### Crystals with the fluorite structure that contain silicon and their calculated lattice parameter a, density, formation energy and density of states near the Fermi level

Table 1 gives calculated values of lattice parameter a, density, formation energy and density of states near the Fermi level for 11 crystals with the fluorite structure that contain silicon. The calculations used r2SCAN and were run in the unnamed plane-wave code.

| crystal | a (Å) | density (g/cm³) | formation energy (eV/atom) | DOS within 0.2 eV of the Fermi level (states/eV per atom) |
|---|---|---|---|---|
| PtSi2 | 5.77 | 8.7 | -0.428 | 0.26 |
| WSi2 | 5.86 | 7.9 | 0.602 | 0.73 |
| ThSi2 | 6.81 | 6.1 | 0.236 | 0.70 |
| RuSi2 | 5.63 | 5.8 | -0.237 | 0.68 |
| PdSi2 | 5.77 | 5.6 | -0.148 | 0.28 |
| CoSi2 | 5.31 | 5.1 | -0.412 | 0.32 |
| SiGe2 | 6.14 | 5.0 | 0.556 | 0.46 |
| NiSi2 | 5.38 | 4.9 | -0.352 | 0.27 |
| ZrSi2 | 6.29 | 3.9 | 0.246 | 0.87 |
| TiSi2 | 5.93 | 3.3 | 0.182 | 0.70 |
| CaSi2 | 6.61 | 2.2 | 0.538 | 0.41 |

- Across the table, the formation energy is highest for WSi2 and lowest for PtSi2. The two values are 0.602 eV/atom and -0.428 eV/atom.
- Crystals with a larger lattice parameter a tend to have a higher formation energy.
- ThSi2 runs against this tendency when compared with WSi2. Its lattice parameter a is larger, with 6.81 Å as opposed to 5.86 Å. Its formation energy, however, is lower, with 0.236 eV/atom as opposed to 0.602 eV/atom.